Here are 9 palladium-doped crystals. The substitution energy and maximum gap near the Fermi level in each row come from r2SCAN calculations run in VASP 6.6.1.

| crystal | crystal structure | defect | substitution energy (eV) | max. gap near the Fermi level (eV) |
|---|---|---|---|---|
| HfSiO4 | I4_1/amd | Pd-doped, cell of 48 atoms | 13.4 | 3.97 |
| SiO2 | P3_221 | Pd-doped, cell of 54 atoms | 11.8 | 3.87 |
| LaAlO3 | R-3c | Pd-doped, cell of 40 atoms | 8.8 | 1.78 |
| ZnS | zinc blende | Pd-doped, cell of 32 atoms | 2.9 | 1.73 |
| TiO2 | Pbcn | Pd-doped, cell of 24 atoms | 8.9 | 1.51 |
| HfTiO4 | Pmma | Pd-doped, cell of 24 atoms | 9.6 | 1.36 |
| SnS2 | Fd-3m | Pd-doped, cell of 24 atoms | 0.6 | 1.19 |
| LiNbO3 | R3c | Pd-doped, cell of 70 atoms | 5.5 | 1.03 |
| SiC | P6_3mc | Pd-doped, cell of 48 atoms | 5.2 | 0.46 |

Crystals with a larger maximum gap near the Fermi level mostly have a higher substitution energy too. Compare Pd-doped LaAlO3 and Pd-doped HfTiO4. The maximum gap near the Fermi level of Pd-doped LaAlO3 is larger, 1.78 eV against 1.36 eV, but its substitution energy is lower: 8.8 eV against 9.6 eV. Compare Pd-doped ZnS with Pd-doped LiNbO3 as well. The maximum gap near the Fermi level is larger for Pd-doped ZnS (1.73 eV) than for Pd-doped LiNbO3 (1.03 eV), and still the substitution energy of Pd-doped ZnS is lower: 2.9 eV against 5.5 eV.

These are neutral defects. Atoms removed or added are exchanged with the pure elements.